This table holds the calculated Poisson's ratio and elastic constant C13 of 8 crystals that contain aluminium. The calculations were done in UPET 0.3.1 at the PET-OMat-S level.

| crystal | Poisson's ratio | C13 (GPa) |
|---|---|---|
| HfZn2Al (P4/mmm) | 0.259 | 68.45 |
| Al6GaSb7 (I-4m2) | 0.257 | 35.72 |
| TiTaAlW (P4mm) | 0.291 | 117.68 |
| Al3SbAs2 (P3m1) | 0.258 | 30.47 |
| TiAl3Co (P3m1) | 0.292 | 55.43 |
| Al2CoCu (P4/mmm) | 0.296 | 120.91 |
| AlFe2Co (P4/mmm) | 0.384 | 121.92 |
| Al3In2P5 (R3m) | 0.272 | 38.32 |

Crystals with a higher Poisson's ratio mostly have a higher elastic constant C13 as well. An exception: Al3SbAs2 has a Poisson's ratio of 0.258 and Al6GaSb7 one of 0.257, so the Poisson's ratio of Al3SbAs2 is higher. Even so, the elastic constant C13 of Al3SbAs2 (30.47 GPa) is lower than that of Al6GaSb7 (35.72 GPa). If you take only the 3 crystals that contain cobalt, the mean Poisson's ratio is 0.324, compared with 0.267 for the rest. Of all crystals here, Al6GaSb7 comes out with the lowest Poisson's ratio, 0.257. At the other end is AlFe2Co, with 0.384. A similar Poisson's ratio does not guarantee a similar elastic constant C13. TiTaAlW and TiAl3Co have 0.291 and 0.292, but 117.68 GPa and 55.43 GPa.